Here we look at 6 crystals that contain tin. Their volume per atom, density and net spin moment per atom, as listed below, are results of calculations with LDA, performed in VASP.

\begin{tabular}{lrrr}
\hline
crystal & volume per atom (Å³) & density (g/cm³) & net moment per atom (μB) \\
\hline
Fe3Sn (Fm-3m) & 12.411 & 9.6 & 1.31 \\
Mn2Al2SnPb (P4mm) & 16.811 & 8.1 & 0.51 \\
MnSnO4 (Cmmm) & 10.412 & 6.3 & 0.50 \\
Fe2SnPbO6 (P4/mmm) & 10.442 & 8.5 & 0.46 \\
CoCu2SnSe4 (Fmm2) & 21.017 & 6.1 & 0.00 \\
FeCu2SnS4 (Fmm2) & 18.396 & 4.9 & 0.00 \\
\hline
\end{tabular}

Of the crystals in the table, Fe3Sn has the highest density, 9.6 g/cm³, and FeCu2SnS4 has the lowest, 4.9 g/cm³. There is a general tendency for the density to be higher where the net spin moment per atom is larger. The trend does not hold for Mn2Al2SnPb and Fe2SnPbO6. Although the net spin moment per atom of Mn2Al2SnPb is larger (0.51 μB compared with 0.46 μB), its density of 8.1 g/cm³ is lower than the 8.5 g/cm³ of Fe2SnPbO6.